Worked example: maximum atomic spin moment and gap between filled and empty levels of point defects in crystals that contain oxygen

The maximum atomic spin moment and gap between filled and empty levels of 15 point defects in crystals that contain oxygen were calculated with PBE in Quantum ESPRESSO, and the results are collected in the following table.

```
crystal	crystal structure	defect	max. spin moment of an atom (μB)	gap between filled and empty levels (eV)
AlInO3	R32	Cd-doped, cell of 40 atoms	0.096	0.00
MgZnO2	P3m1	Zn vacancy (site 1 of 2), cell of 31 atoms	0.375	0.00
MgZn5O6	Cm	Zn vacancy (site 4 of 5), cell of 23 atoms	0.354	0.00
TiO2	P4_2/mnm	N interstitial, cell of 25 atoms	0.283	0.90
AlGa3O6	R3	16.7% N	0.583	0.56
ZnCr2O4	I4_1/amd	H-doped, cell of 28 atoms	2.538	0.28
KNbO3	P4mm	O vacancy (6-fold site), cell of 29 atoms	0.012	0.00
KLaTi2O6	Amm2	Ti vacancy (site 2 of 2), cell of 29 atoms	0.676	0.00
Ba2LaTaO6	R-3	8.33% N	0.592	0.47
LiBiO3	R-3c	16.7% N	0.755	0.42
ZnBeO2	I-42d	Zn vacancy, cell of 31 atoms	0.356	0.29
ScAlO3	Cm	16.7% Ti	0.439	0.67
Ba2HfTiO6	Amm2	Ba vacancy, cell of 29 atoms	0.163	0.00
MnNiO3	R-3	25% Mg	2.560	0.00
Al2O3	R-3c	N-doped, cell of 40 atoms	0.556	1.12
```

The gap between filled and empty levels does not follow the maximum atomic spin moment in any obvious way here. The 4 crystals that contain aluminium have a mean gap between filled and empty levels of 0.59 eV, while the others average 0.21 eV.